Set: 9 chromium-doped crystals. Quantities: change in volume per atom and gap between filled and empty levels. Source: GFN1-xTB calculations in tblite.

```json
[
  {"crystal": "WSeS", "crystal structure": "P-6m2", "defect": "Cr-doped, cell of 36 atoms", "change in volume (%)": -1.5, "gap between filled and empty levels (eV)": 0.226},
  {"crystal": "WMoSeS3", "crystal structure": "P3m1", "defect": "Cr-doped, cell of 24 atoms", "change in volume (%)": -2.7, "gap between filled and empty levels (eV)": 0.638},
  {"crystal": "WMoSe2S2", "crystal structure": "P-6m2", "defect": "Cr-doped, cell of 24 atoms", "change in volume (%)": -2.7, "gap between filled and empty levels (eV)": 0.810},
  {"crystal": "WMo3Se6S2", "crystal structure": "Cm", "defect": "Cr-doped, cell of 24 atoms", "change in volume (%)": -2.9, "gap between filled and empty levels (eV)": 0.486},
  {"crystal": "W2SeS3", "crystal structure": "C2/m", "defect": "Cr-doped, cell of 24 atoms", "change in volume (%)": -2.1, "gap between filled and empty levels (eV)": 0.814},
  {"crystal": "W2Mo2Se3S5", "crystal structure": "Cm", "defect": "Cr-doped, cell of 24 atoms", "change in volume (%)": -2.7, "gap between filled and empty levels (eV)": 0.638},
  {"crystal": "WMoSe3S", "crystal structure": "P3m1", "defect": "Cr-doped, cell of 24 atoms", "change in volume (%)": -2.8, "gap between filled and empty levels (eV)": 0.291},
  {"crystal": "WMoS4", "crystal structure": "P-6m2", "defect": "Cr-doped, +3% biaxial strain in the (0001) plane, cell of 24 atoms", "change in volume (%)": -1.0, "gap between filled and empty levels (eV)": 0.196},
  {"crystal": "WMoSe4", "crystal structure": "P-6m2", "defect": "Cr-doped, cell of 24 atoms", "change in volume (%)": -2.7, "gap between filled and empty levels (eV)": 0.520}
]
```

The gap between filled and empty levels gives no useful guide to the change in volume per atom for these crystals. Top of the range in change in volume per atom: Cr-doped WMoS4, -1.0 %. Bottom: Cr-doped WMo3Se6S2, -2.9 %.